This table holds minimum optical phonon frequency, mean nearest-neighbour distance, maximum zone-centre phonon frequency without LO shift and Fermi velocity of 13 crystals with the Heusler structure, each computed with PBEsol using VASP 6.6.1.

```
crystal,min. optical phonon at Γ (cm⁻¹),mean nearest-neighbour distance (Å),"max. phonon at Γ, no LO shift (cm⁻¹)",mean Fermi velocity (×10⁵ m/s)
Ca2HgSb,71.48,3.27,165,5.7
LuInCu2,117.38,2.79,162,7.3
HfInRh2,143.77,2.77,182,3.4
MgZn2Au,112.50,2.72,250,13.9
LiAgPd2,128.32,2.67,337,3.3
MgAlRh2,194.51,2.61,347,8.3
MnNi2Sb,131.62,2.58,205,4.6
LiGaPd2,146.91,2.58,418,6.3
TiFe2Sn,236.07,2.58,272,1.6
AlCu2Pt,165.37,2.56,260,10.3
LiNi2Sn,154.52,2.56,411,5.5
BePt2Si,89.70,2.55,311,7.4
LiAl2Ni,220.16,2.53,488,9.4
```

Ca2HgSb has the largest mean nearest-neighbour distance (3.27 Å), LiAl2Ni the smallest (2.53 Å). Crystals with a higher maximum zone-centre phonon frequency without LO shift mostly have a smaller mean nearest-neighbour distance. The comparison between MgAlRh2 and AlCu2Pt breaks the pattern. The maximum zone-centre phonon frequency without LO shift is 347 cm⁻¹ for MgAlRh2 and 260 cm⁻¹ for AlCu2Pt, but the mean nearest-neighbour distance of MgAlRh2, 2.61 Å, is larger than the 2.56 Å found for AlCu2Pt.